Results for crystals of space group P2/m that contain silver: minimum optical phonon frequency, lattice parameter a and lattice parameter b

For 7 crystals of space group P2/m that contain silver, we calculated the minimum optical phonon frequency, lattice parameter a and lattice parameter b with PBEsol, using VASP. The results are collected in the following table.

<table>
<tr><th>crystal</th><th>min. optical phonon at Γ (cm⁻¹)</th><th>a (Å)</th><th>b (Å)</th></tr>
<tr><td>ScAg2BiS4</td><td>21</td><td>6.513</td><td>3.86</td></tr>
<tr><td>ScAg2SbS4</td><td>27</td><td>6.449</td><td>3.82</td></tr>
<tr><td>LiAg2</td><td>57</td><td>4.847</td><td>2.83</td></tr>
<tr><td>AlAg</td><td>68</td><td>4.670</td><td>2.90</td></tr>
<tr><td>GaInAg2O4</td><td>71</td><td>5.450</td><td>3.13</td></tr>
<tr><td>Al3Cu2Ag</td><td>86</td><td>4.473</td><td>2.82</td></tr>
<tr><td>Al2CuAg</td><td>104</td><td>4.560</td><td>2.86</td></tr>
</table>

The lattice parameter a and the minimum optical phonon frequency tend to move in opposite directions: where the lattice parameter a is larger, the minimum optical phonon frequency is usually lower. This does not hold for GaInAg2O4 and LiAg2. The lattice parameter a of GaInAg2O4 is larger (5.450 Å against 4.847 Å), but its minimum optical phonon frequency of 71 cm⁻¹ is higher than the 57 cm⁻¹ of LiAg2. Averaged over the 3 crystals that contain aluminium, the minimum optical phonon frequency is 86 cm⁻¹. For the remaining crystals the mean is 44 cm⁻¹. Of all crystals here, ScAg2BiS4 comes out with the lowest minimum optical phonon frequency, 21 cm⁻¹. At the other end is Al2CuAg, with 104 cm⁻¹. Whether all of these crystals can be made is not something these calculations answer. A few of them are known only on paper.